The table below lists the outward shift of the neighbours, defect formation energy and maximum shift of a host atom of 15 point defects in crystals that contain oxygen, calculated with MACE-MPA-0 in MACE.

```
crystal     crystal structure                                                                         defect  mean outward shift of neighbours (Å)  defect formation energy (eV)  max. shift of a host atom (Å)
Li4SO3                   P3m1                                      O vacancy (site 1 of 3), cell of 31 atoms                                 −0.28                         1.127                          0.283
ZnCd3O4                 P-43m                                                    O vacancy, cell of 31 atoms                                 −0.10                         2.724                          0.415
MgGa2O4                   R3m                                      O vacancy (site 2 of 4), cell of 27 atoms                                 −0.06                         5.713                          0.707
Mg2ZnO3                  C2/m                                      O vacancy (site 1 of 2), cell of 35 atoms                                 −0.05                         6.127                          0.460
MgZnO2                   R-3m  Mg-on-Zn antisite, +2.4% biaxial strain in the (0001) plane, cell of 28 atoms                                 −0.03                        −2.807                          0.029
MgZn3O4                  P3m1                              Mg-on-Zn antisite (site 1 of 6), cell of 48 atoms                                 −0.02                        −2.412                          0.020
HfZn2SnO6                  R3                                            Sn-on-Hf antisite, cell of 40 atoms                                  0.01                         5.655                          0.151
Ba2NaTa3O9              P-3m1                                                   Ba vacancy, cell of 29 atoms                                  0.01                         1.442                          0.146
Mg3ZnO4                 P-6m2                              Zn-on-Mg antisite (site 1 of 2), cell of 32 atoms                                  0.03                         2.536                          0.055
Mg4SiGeO8                P3m1                                     Mg vacancy (site 2 of 2), cell of 27 atoms                                  0.08                         9.200                          0.077
Ti3GeO8                    Cm                                      O vacancy (site 4 of 8), cell of 35 atoms                                  0.10                         3.930                          0.413
Mg5ZnO6                  C2/m                                     Mg vacancy (site 3 of 3), cell of 23 atoms                                  0.11                         7.137                          0.126
Zn4SiGeO8                 I-4                                            Ge-on-Zn antisite, cell of 28 atoms                                  0.15                         1.833                          0.474
AlInO3                    R3c                                            In-on-Al antisite, cell of 40 atoms                                  0.16                         4.311                          0.191
Ba2IrO4                I4/mmm                                                   Ir vacancy, cell of 34 atoms                                  0.23                         0.291                          0.349
```

If you sort the crystals by defect formation energy, the outward shift of the neighbours column shows no clear pattern. The outward shift of the neighbours ranges from −0.28 Å for the O vacancy in Li4SO3 to 0.23 Å for the Ir vacancy in Ba2IrO4.

Each defect is neutral. Atoms added or removed are exchanged with the pure elements, and the energies are given on that basis.